Calculated values of maximum zone-centre phonon frequency without LO shift, band gap and minimum optical phonon frequency for crystals that contain oxygen

In the table that follows, 12 crystals that contain oxygen are listed together with their maximum zone-centre phonon frequency without LO shift, band gap and minimum optical phonon frequency. These values were not measured but calculated, with vdW-DF-cx in SIESTA.

| crystal | max. phonon at Γ, no LO shift (cm⁻¹) | band gap (eV) | min. optical phonon at Γ (cm⁻¹) |
|---|---|---|---|
| WO3 (P6/mmm) | 979 | 0.48 | −272.83 |
| Li2TaSbO6 (R3) | 814 | 2.63 | 182.74 |
| TaBiO4 (Cmmm) | 764 | 1.88 | −103.26 |
| MgCuO2 (P4/mmm) | 706 | 0.00 | −198.01 |
| CaCoO2 (P4/mmm) | 622 | 0.00 | 209.19 |
| WO3 (ReO3 type) | 585 | 0.44 | −255.67 |
| CoO2 (CdI2 type) | 567 | 0.00 | 457.70 |
| LaYO3 (P3m1) | 496 | 3.98 | 123.05 |
| Ba2Br2O (Ibam) | 420 | 3.46 | 58.49 |
| TiPbSeO2 (P4/mmm) | 357 | 0.00 | −379.55 |
| Ca4Bi2O (I4/mmm) | 332 | 0.86 | 60.64 |
| Pb4Bi2O (I4/mmm) | 187 | 0.00 | −88.01 |

No clear relation between the minimum optical phonon frequency and the band gap appeared in this table.

Some frequencies in the table carried a minus sign. These denoted imaginary modes, which indicated that the structure could not remain stable in this form.